## Calculated mean nearest-neighbour distance and band gap of crystals of four elements

I used Quantum ESPRESSO with PBE to calculate the mean nearest-neighbour distance and band gap for 19 crystals of four elements. The table gives the values I obtained. The band gaps in this report come from PBE, which usually gives smaller values than measurements do.

<table>
<tr><th>crystal</th><th>structure</th><th>mean nearest-neighbour distance (Å)</th><th>band gap (eV)</th></tr>
<tr><td>YScAl2N4</td><td>Pmm2</td><td>2.11</td><td>0.859</td></tr>
<tr><td>Zr4HfTi3Si8</td><td>Pm</td><td>2.56</td><td>0.000</td></tr>
<tr><td>K2Zn2CO</td><td>P-6m2</td><td>2.41</td><td>0.000</td></tr>
<tr><td>ScTaSn2O6</td><td>Pmm2</td><td>2.00</td><td>1.687</td></tr>
<tr><td>Li3Co2SbO6</td><td>C2/m</td><td>2.06</td><td>0.000</td></tr>
<tr><td>La2AgPbSb4</td><td>P-4m2</td><td>3.23</td><td>0.000</td></tr>
<tr><td>NaAgH2O2</td><td>Pm</td><td>1.45</td><td>0.000</td></tr>
<tr><td>Y2ScAlN4</td><td>I4/mmm</td><td>2.28</td><td>0.481</td></tr>
<tr><td>Cr2BiSbO6</td><td>R3</td><td>2.09</td><td>0.216</td></tr>
<tr><td>Cs2TlPb3I9</td><td>P-3m1</td><td>3.40</td><td>1.510</td></tr>
<tr><td>BaSr3I4F4</td><td>I4mm</td><td>2.85</td><td>4.277</td></tr>
<tr><td>Sc2AlBiO6</td><td>R-3</td><td>2.02</td><td>2.898</td></tr>
<tr><td>Si3GeN4O2</td><td>P1</td><td>1.69</td><td>4.091</td></tr>
<tr><td>BaCaMn2O6</td><td>P4/mmm</td><td>2.08</td><td>0.000</td></tr>
<tr><td>LiScFe2O4</td><td>P4/mmm</td><td>2.00</td><td>0.000</td></tr>
<tr><td>Cs2LiInBr6</td><td>Fm-3m</td><td>2.97</td><td>1.566</td></tr>
<tr><td>Pb6TeSe4S</td><td>P-6m2</td><td>3.02</td><td>0.884</td></tr>
<tr><td>K2CdSe2O6</td><td>R-3m</td><td>1.99</td><td>3.565</td></tr>
<tr><td>NbVWSi6</td><td>P2</td><td>2.52</td><td>0.000</td></tr>
</table>

Of all the crystals in the table, Cs2TlPb3I9 has the largest mean nearest-neighbour distance (3.40 Å) and NaAgH2O2 the smallest (1.45 Å). As far as this table shows, the band gap does not follow the mean nearest-neighbour distance in any obvious way. Although the mean nearest-neighbour distance of ScTaSn2O6 (2.00 Å) hardly differs from that of K2CdSe2O6 (1.99 Å), the band gap is 1.687 eV in one case and 3.565 eV in the other.